## Computed maximum atomic spin moments for crystals of space group I4/m that contain oxygen

The table lists the calculated maximum atomic spin moments of 7 crystals of space group I4/m that contain oxygen, obtained at the PBE level with SIESTA. The structures used here had first been relaxed with PBEsol. No calculation was needed for the mean atomic mass, which followed from each formula.

\begin{tabular}{lrr}
\hline
crystal & mean atomic mass (u) & max. spin moment of an atom (μB) \\
\hline
Sr2TiRuO6 & 42.02 & 1.285 \\
Sr2ZrRuO6 & 46.35 & 1.333 \\
Sr2RuSnO6 & 49.10 & 1.327 \\
La2AlRuO6 & 50.19 & 0.682 \\
Lu2AlFeO6 & 52.88 & 3.908 \\
Sr2HfRuO6 & 55.08 & 1.326 \\
HfRuPb2O6 & 79.00 & 1.305 \\
\hline
\end{tabular}

Across these crystals, the mean atomic mass and the maximum atomic spin moment appeared to vary independently. Down the group, the maximum atomic spin moment followed no single direction, as the series Sr2TiRuO6 1.285 μB, Sr2ZrRuO6 1.333 μB, Sr2HfRuO6 1.326 μB shows.